## Survey of crystals of three elements with respect to band gap, density of states near the Fermi level and volume per atom

This section reports calculated band gap, density of states near the Fermi level and volume per atom for 12 crystals of three elements. All values were obtained with optB88-vdW as implemented in SIESTA.

```
crystal   structure  band gap (eV)  DOS within 0.2 eV of the Fermi level (states/eV per atom)  volume per atom (Å³)
CoCuSe2       P-4m2            0.0                                                       1.09                19.938
BaFe2As2     I4/mmm            0.0                                                       0.91                20.417
TiAlAu2     Heusler            0.0                                                       0.57                16.827
Cu4As2S      P4/mmm            0.0                                                       0.54                17.468
Ni2GeP        P-6m2            0.0                                                       0.54                13.480
Al4Ni3Pd     P4/mmm            0.0                                                       0.38                12.906
Cu3SbS4       I-42m            0.0                                                       0.36                20.553
TiPdSi2      P2_1/m            0.0                                                       0.36                15.453
Hf3TiN4        R-3m            0.0                                                       0.32                11.302
NiIr2Si6     I4/mmm            0.0                                                       0.29                15.245
In3As2N        P3m1            0.0                                                       0.14                25.144
ZnSn2Se3     I4/mmm            0.0                                                       0.07                25.999
```

The density of states near the Fermi level and the volume per atom do not appear to be related in any systematic way here. No crystal in the table exceeds the volume per atom of ZnSn2Se3, which is 25.999 Å³, and none falls below that of Hf3TiN4, which is 11.302 Å³.